The table lists the density of states near the Fermi level and Fermi velocity of 8 crystals of space group R3m that contain silver, calculated with PBE in FLEUR. The mean atomic mass is not a result of the calculations but follows from the formula.

\begin{tabular}{lrrr}
\hline
crystal & DOS within 0.2 eV of the Fermi level (states/eV per atom) & mean Fermi velocity (×10⁵ m/s) & mean atomic mass (u) \\
\hline
In2Ag & 0.40 & 9.6 & 113 \\
AlCoAg & 0.67 & 3.3 & 65 \\
ZrAgS2 & 0.42 & 4.6 & 66 \\
AlAgAu & 0.29 & 9.7 & 111 \\
CoCuAg2 & 0.71 & 4.2 & 85 \\
AlCuAg & 0.31 & 8.9 & 66 \\
Li2Ag & 0.36 & 8.8 & 41 \\
AlNiAg & 0.50 & 5.1 & 65 \\
\hline
\end{tabular}

The density of states near the Fermi level and the Fermi velocity tend to move in opposite directions across the table. An exception is In2Ag: its density of states near the Fermi level is higher than that of AlCuAg (0.40 states/eV per atom against 0.31 states/eV per atom), yet its Fermi velocity is higher (9.6 ×10⁵ m/s against 8.9 ×10⁵ m/s).